Here are 12 crystals that contain sulfur, with their minimum optical phonon frequency, maximum zone-centre phonon frequency without LO shift and volume per atom as calculated with PET-OMat-S using UPET 0.3.1. Unlike the other columns, the mean atomic mass needs no calculation, since the formula alone fixes it.

```
crystal     structure  min. optical phonon at Γ (cm⁻¹)  max. phonon at Γ, no LO shift (cm⁻¹)  volume per atom (Å³)  mean atomic mass (u)
Sc2GeTe2S2      I-4m2                          -167.11                                 260.0                 24.86                    69
Cr2NiS4        spinel                           -79.68                                 365.4                 16.35                    42
Sn4Te2SeS        P2/m                           -55.61                                 141.9                 29.47                   105
MgHg3S4            Pm                            25.81                                 317.8                 25.96                    94
Ga2TeS2        I4/mmm                            26.08                                 229.4                 20.45                    66
CdHg4S5         I-4m2                            26.85                                 257.3                 26.81                   108
Zn6Se5S          P3m1                            32.77                                 302.4                 23.06                    68
Be4CdSe4S        Imm2                            53.96                                 580.9                 18.86                    50
TiWPS           P-6m2                            59.77                                 387.4                 15.77                    74
MgCdS2            R3m                            60.71                                 321.6                 24.60                    50
WSBr            F-43m                            90.51                                 430.1                 21.50                    99
PtS          P4_2/mmc                           106.42                                 450.4                 19.01                   114
```

Sn4Te2SeS tops the list for volume per atom with 29.47 Å³, while TiWPS comes last with 15.77 Å³. As a rule, the volume per atom falls as the maximum zone-centre phonon frequency without LO shift rises in this table. The tendency has exceptions, among them MgHg3S4 and Ga2TeS2. Although the maximum zone-centre phonon frequency without LO shift of MgHg3S4 is higher, at 317.8 cm⁻¹ against 229.4 cm⁻¹, its volume per atom is larger: 25.96 Å³ against 20.45 Å³. Be4CdSe4S and TiWPS break the pattern too: Be4CdSe4S has the higher maximum zone-centre phonon frequency without LO shift of the two (580.9 cm⁻¹ against 387.4 cm⁻¹), yet its volume per atom of 18.86 Å³ is larger than the 15.77 Å³ of TiWPS.

In the table below, a negative phonon frequency is the usual shorthand for an imaginary one, and an imaginary frequency means the structure is not stable in this form.